Computed minimum optical phonon frequency and band gap for crystals that contain bromine

Calculated values of minimum optical phonon frequency and band gap for 11 crystals that contain bromine are collected in the table. All calculations used PBEsol and were run in VASP.

```
crystal            structure  min. optical phonon at Γ (cm⁻¹)  band gap (eV)
LuBr2               fluorite                            111.2            0.0
KBrF4                 I4/mcm                             68.9            3.2
CaMgAsBr                Pmm2                             62.9            1.0
Rb2PdBr4              P4/mmm                             55.2            1.3
Cs2SeBr6               Fm-3m                             38.6            1.7
K2IBr                 P4/mmm                             33.6            4.0
Tl3Br2Cl               P-6m2                             26.1            1.7
In3Br2Cl               P-6m2                             23.1            0.9
Cs2NaScBr6             Fm-3m                             13.0            3.1
TlGeI2Br                  Cm                             10.7            0.8
TlPbBr3     cubic perovskite                            -49.6            1.4
```

Between the band gap and the minimum optical phonon frequency of these crystals there is no clear connection. With PBEsol, calculated band gaps are usually smaller than the measured values. Where the table reports a negative phonon frequency, the mode is in fact imaginary, and the structure cannot be stable in this arrangement.